**Work function and mean nearest-neighbour distance of films with (10-10) faces that contain magnesium**

The data set covers 17 films with (10-10) faces that contain magnesium. For each of them the table gives the work function and mean nearest-neighbour distance, calculated with PBEsol in VASP 6.6.1.

| crystal | crystal structure | film | work function (eV) | mean nearest-neighbour distance (Å) |
|---|---|---|---|---|
| Mg4CuO5(10-10) | – | 14 Å, Cu at the surface | 5.8 | 1.925 |
| MgInPtSi(10-10) | – | 7 Å, In at the surface | 4.3 | 2.556 |
| MgCdPtSi(10-10) | – | 7 Å, Cd at the surface | 4.3 | 2.563 |
| MgAl(10-10) | R-3m | 6.1 Å | 3.9 | 2.854 |
| Mg2Pb(10-10) | CdI2 type | 8.8 Å | 3.8 | 3.074 |
| Mg(10-10) | hcp | 22.0 Å | 3.7 | 3.130 |
| SrMgIn(10-10) | – | 9 Å, Mg at the surface | 3.7 | 3.169 |
| Mg10CdPb(10-10) | P-62m | 4.8 Å | 3.6 | 3.084 |
| Mg2Sc(10-10) | P6_3/mmc | 11.1 Å | 3.6 | 3.146 |
| Mg5In(10-10) | P-62m | 14.4 Å | 3.5 | 3.107 |
| Mg5Pb(10-10) | P-62m | 19.3 Å | 3.5 | 3.140 |
| CaYMg4(10-10) | – | 11 Å, Y at the surface | 3.4 | 3.168 |
| YMg2(10-10) | P6_3/mmc | 15.6 Å | 3.4 | 3.100 |
| Na2MgSn(10-10) | P6_3/mmc | 8.7 Å | 3.2 | 2.967 |
| SrCaMg4(10-10) | P6_3mc | 5.5 Å | 2.9 | 3.215 |
| SrMg2(10-10) | P6_3/mmc | 11.1 Å | 2.8 | 3.292 |
| Ba4Mg7Cd(10-10) | – | 11 Å, Cd at the surface | 2.4 | 3.259 |

Of all the crystals here, SrMg2(10-10) has the largest mean nearest-neighbour distance (3.292 Å) and Mg4CuO5(10-10) the smallest mean nearest-neighbour distance (1.925 Å). On the whole, a larger work function goes with a smaller mean nearest-neighbour distance in this table. SrMgIn(10-10) has a larger work function than Na2MgSn(10-10) (3.7 eV against 3.2 eV), yet its mean nearest-neighbour distance is larger (3.169 Å against 2.967 Å).